# Gap between filled and empty levels and maximum atomic spin moment in point defects in crystals that contain fluorine

We use VASP to calculate, with PBEsol, the gap between filled and empty levels and maximum atomic spin moment of 13 point defects in crystals that contain fluorine. The table collects the results. The calculations start from crystal structures that PBE has already relaxed.

\begin{tabular}{lrrrr}
\hline
crystal & crystal structure & defect & gap between filled and empty levels (eV) & max. spin moment of an atom (μB) \\
\hline
RbBiF6 & R-3 & F interstitial, +2\% biaxial strain in the (0001) plane, cell of 25 atoms & 1.11 & 0.45 \\
BaPdF4 & I4/mcm & H interstitial, cell of 25 atoms & 0.47 & 0.83 \\
NaSb3F10 & P6\_3 & Pb-doped, cell of 28 atoms & 0.44 & 0.28 \\
BeF2 & P3\_121 & Be vacancy, cell of 26 atoms & 0.34 & 0.45 \\
KAuF4 & I4/mcm & O-doped, cell of 24 atoms & 0.33 & 0.64 \\
CaZnF4 & I4\_1/a & F vacancy, cell of 23 atoms & 0.30 & 0.27 \\
CaAlF5 & C2/c & Pb-doped, cell of 28 atoms & 0.09 & 0.30 \\
Mg3ZnF8 & Pmmm & Ag-doped, cell of 36 atoms & 0.02 & 0.58 \\
BaF2 & fluorite & Ba vacancy, cell of 23 atoms & 0.00 & 0.15 \\
CaF2 & I4/mmm & Sc-doped, +1\% biaxial strain in the (001) plane, cell of 24 atoms & 0.00 & 0.73 \\
KAgGeF6 & F-43m & Al-doped, cell of 36 atoms & 0.00 & 0.20 \\
KMgF3 & cubic perovskite & Bi-doped, cell of 35 atoms & 0.00 & 0.49 \\
AlF3 & Cmcm & Al vacancy (site 2 of 2), cell of 23 atoms & 0.00 & 0.45 \\
\hline
\end{tabular}

We see no clear link between the maximum atomic spin moment and the gap between filled and empty levels here.